For 13 films that contain palladium, we calculated the surface energy, work function, mean nearest-neighbour distance and density of states near the Fermi level using LDA as implemented in VASP, and the results are collected here.

| crystal | crystal structure | film | surface energy (J/m²) | work function (eV) | mean nearest-neighbour distance (Å) | DOS within 0.2 eV of the Fermi level (states/eV per atom) |
|---|---|---|---|---|---|---|
| PdPt(100) | P4/nmm | 5.5 Å | 2.385 | 5.58 | 2.64 | 2.00 |
| Pd3Ir(10-10) | P-3m1 | 7.0 Å | 2.117 | 5.64 | 2.63 | 1.71 |
| Ni2PdPtSi2(11-20) | P3m1 | 5.8 Å | 1.967 | 5.21 | 2.31 | 0.53 |
| NiPdSiGe(010) | Pmc2_1 | 5.9 Å | 1.901 | 4.56 | 2.33 | 0.54 |
| Pd4S(100) | P-42_1c | 10.1 Å | 1.865 | 5.18 | 2.29 | 0.85 |
| AuPd(11-20) | R-3m | 8.4 Å | 1.864 | 5.45 | 2.71 | 1.04 |
| PdPtSi2(010) | P2_1/m | 5.3 Å | 1.762 | 4.97 | 2.37 | 0.38 |
| Al3NiPd(11-20) | P3m1 | 8.1 Å | 1.757 | 4.84 | 2.43 | 0.39 |
| ZnPd(11-20) | R-3m | 4.2 Å | 1.726 | 4.76 | 2.55 | 0.42 |
| Co2PdSi6(10-11) | P-3m1 | 9.3 Å | 1.429 | 5.25 | 2.28 | 0.41 |
| PdAs2(001) | Pa-3 | 8.9 Å | 1.080 | 5.13 | 2.42 | 0.44 |
| PdS2(010) | Pbca | 8.4 Å | 0.802 | 5.16 | 2.14 | 0.34 |
| PdSe2(001) | Pa-3 | 12.2 Å | 0.458 | 5.09 | 2.45 | 0.47 |

- As a general tendency, the density of states near the Fermi level is higher in crystals whose surface energy is higher.
- Compare PdPtSi2(010) and PdSe2(001): the surface energy is higher for PdPtSi2(010) (1.762 J/m² against 0.458 J/m²), while the density of states near the Fermi level of PdPtSi2(010) is lower (0.38 states/eV per atom against 0.47 states/eV per atom).
- The density of states near the Fermi level is highest for PdPt(100) (2.00 states/eV per atom) and lowest for PdS2(010) (0.34 states/eV per atom).